Computed volume per atom and density for crystals that contain hydrogen

We calculate volume per atom and density for 16 crystals that contain hydrogen with PBE, running the unnamed code, and list the results below. Unlike the other columns, the mean atomic mass is read off the formula rather than computed.

```
crystal  structure  volume per atom (Å³)  mean atomic mass (u)  density (g/cm³)
HgPbH3        P4mm                  15.7                    82              8.7
Ta3H2         R-3c                  11.9                   109             15.2
HgH        WC type                  14.7                   101             11.4
OsH       wurtzite                   8.9                    96             17.9
GaH         P6/mmm                  11.8                    35              5.0
Zn2H3         R-3m                  10.3                    27              4.3
Al3H          Pmmn                  13.5                    20              2.5
CuH2          P4bm                   9.6                    22              3.8
Hf5H2     P6_3/mmc                  17.0                   128             12.5
SnH3     ReO3 type                  15.6                    30              3.2
Be2H3          R3m                   7.2                     4              1.0
NbH        WC type                  10.4                    47              7.5
Rb3H2         R-3c                  36.9                    52              2.3
AlH2          Cmmm                   8.9                    10              1.8
TaH           R-3m                  10.1                    91             14.9
Li3H2        P-62m                  10.6                     5              0.7
```

Among these crystals, OsH shows the highest density (17.9 g/cm³), while Li3H2 shows the lowest (0.7 g/cm³). The table shows the mean atomic mass mostly following the density: higher density, higher mean atomic mass. Zn2H3 and Rb3H2 do not fit the tendency. With the higher density (4.3 g/cm³ against 2.3 g/cm³), Zn2H3 still has the lower mean atomic mass (27 u against 52 u). Rb3H2 has heavier atoms than Zn2H3 and still comes out less dense. Its atoms take up 36.9 Å³ each, against 10.3 Å³ in Zn2H3. Since density is mean atomic mass over volume per atom, the extra room decides the comparison.